The density, mean nearest-neighbour distance and formation energy in this table come from LDA calculations in GPAW 26.7.0 and cover 12 crystals of the Cu3Au type. The mean atomic mass is not a calculated result. It follows from the formula.

```
crystal  mean atomic mass (u)  density (g/cm³)  mean nearest-neighbour distance (Å)  formation energy (eV/atom)
LuTl3                  197.03           13.733                                3.230                     -0.2473
ZnPt3                  162.66           19.046                                2.717                     -0.3184
TiPt3                  158.28           18.140                                2.736                     -0.8850
LuPt3                  190.05           19.837                                2.823                     -1.0540
ScPt3                  157.55           17.379                                2.772                     -1.0856
Al3Cu                   36.12            4.176                                2.729                     -0.0394
Cu3Au                   96.90           12.878                                2.605                     -0.0410
NiMo3                   86.64           10.516                                2.685                      0.0766
CaBi3                  166.75            9.637                                3.438                     -0.4444
SrBi3                  178.64            9.875                                3.489                     -0.5065
Al3Ag                   47.20            4.901                                2.828                      0.0143
BaBi3                  191.07           10.038                                3.549                     -0.5367
```

The largest mean nearest-neighbour distance in the table belongs to BaBi3 (3.549 Å), the smallest to Cu3Au (2.605 Å). Crystals with a larger mean nearest-neighbour distance mostly have a higher mean atomic mass as well, though not in every case. One case against the trend: for Al3Ag the mean nearest-neighbour distance is 2.828 Å and the mean atomic mass is 47.20 u, for ZnPt3 the mean nearest-neighbour distance is 2.717 Å and the mean atomic mass is 162.66 u. The larger mean nearest-neighbour distance here comes with the lower mean atomic mass. I expect the densities here to be slightly high, since LDA usually gives volumes a little below the measured ones.